We calculated the longitudinal speed of sound and minimum optical phonon frequency for 9 crystals of space group I-4m2 with PET-OMAD-S in UPET 0.3.1, and the results are listed below.

```
crystal     longitudinal speed of sound (km/s)  min. optical phonon at Γ (cm⁻¹)
In2CuAsTe2                               3.613                             41.8
In2BSb2P                                 4.182                             50.8
SrCuAgGe2                                4.208                             50.3
Zn2CdS3                                  4.854                             61.4
Mg5Se2S3                                 5.239                             51.0
VWC                                      5.501                            114.4
TaMoN                                    5.963                            153.1
NbGeO4                                   6.286                            148.7
Al5AsP4                                  7.128                             81.2
```

There is a tendency here: a higher minimum optical phonon frequency usually goes along with a higher longitudinal speed of sound. The trend is not followed by TaMoN and Al5AsP4. The minimum optical phonon frequency of TaMoN is higher (153.1 cm⁻¹, against 81.2 cm⁻¹ for Al5AsP4), while the longitudinal speed of sound of TaMoN, at 5.963 km/s, is lower than the 7.128 km/s of Al5AsP4. Of all the crystals in the table, TaMoN has the highest minimum optical phonon frequency, 153.1 cm⁻¹, and In2CuAsTe2 has the lowest, 41.8 cm⁻¹.